The table lists the densities of 9 crystals that contain oxygen, as calculated at the r2SCAN+D4 level with the unnamed code. Unlike the other quantities, the mean atomic mass follows from the composition alone and was not obtained from the calculations.

| crystal | structure | density (g/cm³) | mean atomic mass (u) |
|---|---|---|---|
| In2O3 | Ia-3 | 7.08 | 56 |
| Ga2O3 | Cmcm | 6.82 | 37 |
| InCuO2 | P6_3/mmc | 6.44 | 53 |
| AlInCu2O5 | P6_3/mmc | 5.78 | 39 |
| AlInCd2O5 | P6_3/mmc | 6.34 | 50 |
| La2O3 | P-3m1 | 6.64 | 65 |
| MgGaInO4 | Imma | 5.64 | 39 |
| Ca2MgO3 | P-3m1 | 3.47 | 25 |
| CsS2O6 | Fd-3m | 4.94 | 33 |

The highest density in the table is found for In2O3 (7.08 g/cm³), and the lowest for Ca2MgO3 (3.47 g/cm³). The density and the mean atomic mass are found to rise together in most cases. Not every pair fits. For Ga2O3 the density is 6.82 g/cm³ and the mean atomic mass is 37 u. For AlInCd2O5 they are 6.34 g/cm³ and 50 u. The mean atomic mass of Ga2O3 is lower, although its density is higher. For AlInCd2O5, the mean atomic mass is higher than for Ga2O3, yet the density is lower. This follows from the larger volume per atom of AlInCd2O5, with 12.99 Å³ against 9.13 Å³. Since density equals mean atomic mass divided by volume per atom, the heavier mass is more than compensated.